## Minimum optical phonon frequency and density of crystals that contain chromium

I ran SevenNet-0 calculations in SevenNet for 11 crystals that contain chromium, and the table collects their minimum optical phonon frequency and density.

```json
[
  {"crystal": "NbCrO4", "structure": "Imm2", "min. optical phonon at Γ (cm⁻¹)": 60.3, "density (g/cm³)": 3.1},
  {"crystal": "Cr2PCl", "structure": "P-4m2", "min. optical phonon at Γ (cm⁻¹)": 45.3, "density (g/cm³)": 3.4},
  {"crystal": "Cr3GaP", "structure": "Pm-3m", "min. optical phonon at Γ (cm⁻¹)": -144.5, "density (g/cm³)": 5.6},
  {"crystal": "CrNiO2", "structure": "P3m1", "min. optical phonon at Γ (cm⁻¹)": -71.9, "density (g/cm³)": 6.1},
  {"crystal": "VCr2N3", "structure": "P-6m2", "min. optical phonon at Γ (cm⁻¹)": 135.8, "density (g/cm³)": 6.4},
  {"crystal": "CrAgTeSe", "structure": "R3m", "min. optical phonon at Γ (cm⁻¹)": 34.8, "density (g/cm³)": 6.4},
  {"crystal": "Pr2VCrO6", "structure": "P4/mmm", "min. optical phonon at Γ (cm⁻¹)": -103.2, "density (g/cm³)": 6.5},
  {"crystal": "Zr4CrC2N3", "structure": "I4/mmm", "min. optical phonon at Γ (cm⁻¹)": -235.5, "density (g/cm³)": 6.7},
  {"crystal": "NbCrMoN3", "structure": "Imm2", "min. optical phonon at Γ (cm⁻¹)": 67.9, "density (g/cm³)": 7.6},
  {"crystal": "CrW2Mo5N8", "structure": "Pm", "min. optical phonon at Γ (cm⁻¹)": 27.6, "density (g/cm³)": 10.4},
  {"crystal": "CrPtAs", "structure": "P-62m", "min. optical phonon at Γ (cm⁻¹)": -49.0, "density (g/cm³)": 10.7}
]
```

I see no clear relation between minimum optical phonon frequency and density in this table. The highest minimum optical phonon frequency in the table belongs to VCr2N3 (135.8 cm⁻¹), the lowest to Zr4CrC2N3 (-235.5 cm⁻¹).

If you see a negative frequency in this table, read it as imaginary. It tells us that the structure is not stable in the form I computed.